## Calculated density and Fermi velocity of crystals that contain iridium

Below are the density and Fermi velocity of 9 crystals that contain iridium. They were calculated with PBE. The program was Quantum ESPRESSO. Unlike the other columns, the mean atomic mass does not come from the calculations. It is read off the formula.

```
crystal           density (g/cm³)  mean Fermi velocity (×10⁵ m/s)  mean atomic mass (u)
PtIr3 (P-6m2)               21.58                             4.0                192.94
Pt3Ir (P4/mmm)              21.05                             3.2                194.37
PtIr (CsCl type)            20.93                             3.4                193.65
Co2IrMo (P4/mmm)            13.29                             2.9                101.51
CoNiCuIr (Pmm2)             12.75                             2.6                 93.35
Co2NiIr (R-3m)              12.55                             2.8                 92.19
LiIr (WC type)              12.26                             4.3                 99.58
CoIrSi2 (P4/mmm)            10.57                             3.1                 76.83
TiAl2Ir (I-4m2)              8.18                             4.3                 73.51
```

As a rule, a higher density goes with a higher mean atomic mass in this table. PtIr3 and Pt3Ir go against this tendency. The density of PtIr3 is higher, at 21.58 g/cm³ against 21.05 g/cm³. Yet its mean atomic mass is lower, at 192.94 u against 194.37 u.

The density of a crystal follows from two quantities. These are the mean atomic mass and the volume per atom. Their ratio, in u per Å³, times 1.6605 gives g/cm³. The mean density is 21.19 g/cm³ for the 3 crystals that contain platinum. It is 11.60 g/cm³ for all other crystals. No crystal in the table has a density above that of PtIr3, which is 21.58 g/cm³. None has a density below that of TiAl2Ir, which is 8.18 g/cm³.